Sheets that contain tellurium and their layer spacing and mean nearest-neighbour distance

Below you will find 7 sheets that contain tellurium. Their layer spacing and mean nearest-neighbour distance were computed with r2SCAN+rVV10 in VASP.

| crystal | form | layer spacing (Å) | mean nearest-neighbour distance (Å) |
|---|---|---|---|
| ZrHfTe2S2 | 3 layers | 6.5230 | 2.65 |
| MoTeS | 2 layers | 6.7338 | 2.52 |
| PtTe | 4 layers | 6.7607 | 2.60 |
| MoTeSe | 3 layers | 6.8410 | 2.60 |
| WTe2 | 4 layers | 7.1291 | 2.73 |
| MoTe2 | 2 layers | 7.1659 | 2.72 |
| BiSbTe2Se | parallel, Te over Te | 11.1675 | 3.01 |

- The layer spacing ranges from 6.5230 Å for ZrHfTe2S2 up to 11.1675 Å for BiSbTe2Se.
- If you compare pairs of crystals, the one with the larger layer spacing mostly also has the larger mean nearest-neighbour distance.
- Not every pair follows this. For PtTe the layer spacing is 6.7607 Å and the mean nearest-neighbour distance is 2.60 Å. For ZrHfTe2S2 they are 6.5230 Å and 2.65 Å. So the larger layer spacing here comes with the smaller mean nearest-neighbour distance.